For 14 films with (111) faces, mean nearest-neighbour distance and surface energy were calculated with r2SCAN using the unnamed plane-wave code. The results are tabulated below.

| crystal | crystal structure | film | mean nearest-neighbour distance (Å) | surface energy (J/m²) |
|---|---|---|---|---|
| NaPb3(111) | Cu3Au type | 16.8 Å | 3.33 | 0.346 |
| In8Ag3Au(111) | Pm-3m | 7.6 Å | 2.82 | 0.578 |
| PdTe2(111) | Pa-3 | 3.8 Å | 2.88 | 0.608 |
| Th3Na(111) | Cu3Au type | 11.4 Å | 3.41 | 0.826 |
| Al(111) | fcc | 21.0 Å | 2.82 | 0.949 |
| LaPd3(111) | Cu3Au type | 4.9 Å | 2.83 | 1.120 |
| Mg2Sc6O(111) | Fm-3m | 10.4 Å | 2.43 | 1.266 |
| NbCd3(111) | Cu3Au type | 7.3 Å | 2.97 | 1.467 |
| CoSi2(111) | fluorite | 12.4 Å | 2.28 | 1.695 |
| Co(111) | fcc | 8.1 Å | 2.41 | 2.414 |
| Ir(111) | fcc | 11.1 Å | 2.68 | 2.446 |
| TaCo3(111) | Cu3Au type | 4.1 Å | 2.42 | 2.978 |
| Mo(111) | bcc | 9.9 Å | 2.58 | 3.227 |
| W(111) | bcc | 4.6 Å | 2.49 | 3.771 |

Th3Na(111) has the largest mean nearest-neighbour distance in the table, 3.41 Å. The smallest mean nearest-neighbour distance, 2.28 Å, belongs to CoSi2(111). Where the mean nearest-neighbour distance is larger, the surface energy is mostly lower. Mo(111) departs from this. Its mean nearest-neighbour distance is larger than that of CoSi2(111) (2.58 Å against 2.28 Å), yet its surface energy is higher (3.227 J/m² against 1.695 J/m²). The mean nearest-neighbour distance of Mg2Sc6O(111) (2.43 Å) is close to that of TaCo3(111) (2.42 Å), yet their surface energy differs clearly, 1.266 J/m² against 2.978 J/m².